Crystals that contain caesium: band gaps

Calculated here with PBEsol in VASP 6.6.1: band gaps of 11 crystals that contain caesium, one row per crystal. The mean atomic mass follows from the formula alone and is not an output of the runs.

| crystal | mean atomic mass (u) | band gap (eV) |
|---|---|---|
| CsC2O2 (I4/mmm) | 37.79 | 0.00 |
| CsSnF3 (cubic perovskite) | 61.72 | 1.36 |
| CsCl (zinc blende) | 84.18 | 4.48 |
| CsCl (rock salt) | 84.18 | 4.85 |
| CsBr (Cm) | 106.41 | 4.23 |
| CsRb (Cmmm) | 109.19 | 0.00 |
| Cs2As (antifluorite) | 113.58 | 0.00 |
| Cs2Br (CdI2 type) | 115.24 | 0.00 |
| CsPbBr3 (I4/mcm) | 115.96 | 1.65 |
| CsI (Amm2) | 129.91 | 3.77 |
| CsI (CsCl type) | 129.91 | 3.84 |

Plotted against each other, band gap and mean atomic mass scatter without a clear trend in this set.